Elemental crystals compared by density of states near the Fermi level, Fermi velocity and volume per atom

The following table gives calculated density of states near the Fermi level, Fermi velocity and volume per atom for 10 elemental crystals. The calculations used revTPSS and were carried out in VASP 6.6.1.

```
crystal        DOS within 0.2 eV of the Fermi level (states/eV per atom)  mean Fermi velocity (×10⁵ m/s)  volume per atom (Å³)
Si (I4_1/amd)                                                       0.35                          12.910                  14.8
Zr (P6/mmm)                                                         0.98                           3.320                  22.6
Ti (P6/mmm)                                                         0.89                           2.241                  16.7
Ta (fcc)                                                            1.19                           5.698                  18.3
Sb (I4_1/amd)                                                       0.53                          13.774                  28.2
Co (fcc)                                                            1.08                           4.011                  10.5
Al (fcc)                                                            0.39                          14.826                  16.1
Ir (bcc)                                                            2.41                           2.975                  14.6
Ag (fcc)                                                            0.26                          14.224                  16.7
Ba (fcc)                                                            1.70                           2.465                  62.3
```

Sorting by density of states near the Fermi level and by Fermi velocity gives broadly opposite orders, since crystals with a higher density of states near the Fermi level tend to have a lower Fermi velocity. A counterexample: Ta (density of states near the Fermi level 1.19 states/eV per atom, Fermi velocity 5.698 ×10⁵ m/s) and Ti (density of states near the Fermi level 0.89 states/eV per atom, Fermi velocity 2.241 ×10⁵ m/s). The density of states near the Fermi level of Ta is higher, yet its Fermi velocity is higher. The highest density of states near the Fermi level in the table belongs to Ir, and the lowest density of states near the Fermi level belongs to Ag.